## Table of mean nearest-neighbour distance and surface energy: films that contain aluminium

This page collects calculated values of mean nearest-neighbour distance and surface energy for 9 films that contain aluminium. All calculations were carried out in SevenNet with SevenNet-l3i5.

```
crystal            crystal structure    film  mean nearest-neighbour distance (Å)  surface energy (J/m²)
Al3AsP2(11-20)                  P3m1   9.8 Å                               2.3716                    0.8
Al4CoIr2(0001)                  R-3m   6.6 Å                               2.4756                    1.2
AlBN2(11-20)                    P3m1   4.3 Å                               1.5838                    1.2
Al4GaSb5(100)                   Imm2   6.5 Å                               2.6585                    0.4
AlPO4(001)                      P2_1   4.5 Å                               1.5798                    0.4
AlSb(100)                      I-4m2  13.7 Å                               2.7912                    0.4
YAl(110)                   CsCl type  15.1 Å                               3.0925                    0.9
TiNbAl2Ru4(10-10)               R-3m   3.7 Å                               2.4644                    2.5
GaAlAs2(11-20)                  P3m1   8.0 Å                               2.4471                    0.6
```

The mean nearest-neighbour distances and surface energies listed here do not follow each other in any evident way. For TiNbAl2Ru4(10-10) the mean nearest-neighbour distance is 2.4644 Å and the surface energy 2.5 J/m². For GaAlAs2(11-20) the values are 2.4471 Å and 0.6 J/m², so only the surface energy differs appreciably.